Crystals that contain sulfur: calculated net spin moment per atom and density of states near the Fermi level

For 6 crystals that contain sulfur, the net spin moment per atom and density of states near the Fermi level were calculated with SCAN using VASP, and the results are collected in the following table. Structural relaxation had been carried out with rev-vdW-DF2 before the properties were calculated. The column for the mean atomic mass requires no calculation, as its values are determined by the chemical formula alone.

```
crystal           net moment per atom (μB)  DOS within 0.2 eV of the Fermi level (states/eV per atom)  mean atomic mass (u)
VWSeS3 (P3m1)                          0.2                                                      0.182                  68.3
VMoSe2S2 (P-6m2)                       0.2                                                      0.286                  61.5
CrSeS (P3m1)                           0.8                                                      0.461                  54.3
CrS2 (CdI2 type)                       0.7                                                      0.487                  38.7
FeCuSO (P4/nmm)                        1.2                                                      0.524                  41.9
Re2SeS3 (P3m1)                         0.0                                                      0.771                  91.3
```

Among all entries, the highest density of states near the Fermi level is found for Re2SeS3 and the lowest density of states near the Fermi level for VWSeS3, with values of 0.771 states/eV per atom and 0.182 states/eV per atom respectively. Within this set, the density of states near the Fermi level of a crystal gives little indication of its mean atomic mass.